### Molybdenum-doped crystals: distance to the site's neighbours and change in volume per atom

Below are 14 molybdenum-doped crystals with their distance to the site's neighbours and change in volume per atom, all computed with EAM using LAMMPS 22 Jul 2025.

```
crystal	crystal structure	defect	mean distance to neighbours (Å)	change in volume (%)
Cu	fcc	Mo-doped, cell of 27 atoms	2.589	1.425
Co3W	P6_3/mmc	Mo-doped, cell of 24 atoms	2.599	2.418
FeNi3	I4/mmm	Mo-doped, cell of 32 atoms	2.544	0.877
Ti	hcp	Mo-doped, cell of 36 atoms	2.923	-0.174
Ni	fcc	Mo-doped, cell of 27 atoms	2.525	1.234
Fe2Ni	CdI2 type	Mo-doped, cell of 27 atoms	2.532	1.363
TiAu4	I4/m	Mo-doped, cell of 30 atoms	2.895	-0.264
W	bcc	Mo-doped, cell of 32 atoms	2.740	0.026
Fe	bcc	Mo-doped, cell of 32 atoms	2.525	0.839
TaCo2	cubic Laves	Mo-doped, cell of 24 atoms	2.470	2.319
Ta	bcc	Mo-doped, cell of 32 atoms	2.867	-0.486
ZrNi5	F-43m	Mo-doped, cell of 24 atoms	2.753	-0.442
ZrFe2	cubic Laves	Mo-doped, cell of 24 atoms	2.486	1.970
Fe2Co3Ni3	P-4m2	Mo-doped, cell of 32 atoms	2.558	1.048
```

A larger change in volume per atom generally goes with a smaller distance to the site's neighbours here, though not in every case. Not every pair fits. Although the change in volume per atom of Mo-doped Co3W is larger than that of Mo-doped Fe (2.418 %, 0.839 %), its distance to the site's neighbours, 2.599 Å, is larger than the 2.525 Å of Mo-doped Fe. Mo-doped Ti has the largest distance to the site's neighbours in the table (2.923 Å), and Mo-doped TaCo2 has the smallest distance to the site's neighbours (2.470 Å). Crystals that contain iron (5 in the table) average 2.529 Å in distance to the site's neighbours, while the others average 2.707 Å.